Crystals of four elements: effective hole mass, effective electron mass and band gap

The table lists effective hole mass, effective electron mass and band gap for 9 crystals of four elements. All values were calculated with PBEsol in SIESTA. Structure relaxation was done in a separate step with LDA.

```
crystal            hole mass (mₑ)  electron mass (mₑ)  band gap (eV)
LaYAl2O6 (P-3m1)             1.62                0.41           3.56
YTaSi2O8 (I-4m2)             2.32                1.72           3.44
Sc2GaInO6 (P-3m1)            0.69                0.29           2.28
HfGeSn2O8 (Cmm2)             1.61                0.28           1.84
MgCd2HgTe4 (Pm)              0.17                0.07           0.79
SrCaPt3O8 (R3m)              2.54                1.50           0.73
Y2ScInN4 (R-3m)              0.54                0.38           0.70
Y6ScInN8 (C2/m)              0.49                0.25           0.38
Na2Cu2TeSe (P4mm)            0.19                0.08           0.38
```

- The effective hole mass ranges from 0.17 mₑ for MgCd2HgTe4 to 2.54 mₑ for SrCaPt3O8.
- In this table, a larger effective electron mass tends to go with a larger effective hole mass. The tendency has exceptions.
- The tendency does not hold for every pair. For Y2ScInN4, the effective electron mass is larger than for HfGeSn2O8 (0.38 mₑ and 0.28 mₑ), but the effective hole mass is smaller (0.54 mₑ and 1.61 mₑ).